Here we gather the calculated shear modulus and longitudinal speed of sound of 7 crystals that contain selenium. Every value was obtained with PET-OMat-S using UPET.

| crystal | structure | shear modulus (GPa) | longitudinal speed of sound (km/s) |
|---|---|---|---|
| AlGaSe3 | C2/m | 29.42 | 4.421 |
| Zn4TeSeS2 | P3m1 | 25.88 | 4.376 |
| MgZnSe2 | Pca2_1 | 20.17 | 4.327 |
| NaSbSeS | R3m | 20.96 | 3.930 |
| Cd3CoSe3S | Amm2 | 17.34 | 3.697 |
| ZnCd2HgSe4 | Cm | 17.28 | 3.416 |
| Pb6Te3Se2S | C2/m | 20.02 | 2.999 |

AlGaSe3 stands out with a shear modulus of 29.42 GPa, the highest in the table, while the shear modulus of ZnCd2HgSe4, at 17.28 GPa, is the lowest. Crystals with a higher longitudinal speed of sound tend to have a higher shear modulus as well, although this is a tendency rather than a strict rule.

A counterexample is provided by MgZnSe2, whose longitudinal speed of sound of 4.327 km/s is higher than the 3.930 km/s of NaSbSeS, while its shear modulus (20.17 GPa) is nevertheless lower than the 20.96 GPa of NaSbSeS. Zn4TeSeS2 and MgZnSe2 have nearly the same longitudinal speed of sound, 4.376 km/s and 4.327 km/s, yet their shear modulus differs clearly, at 25.88 GPa and 20.17 GPa respectively.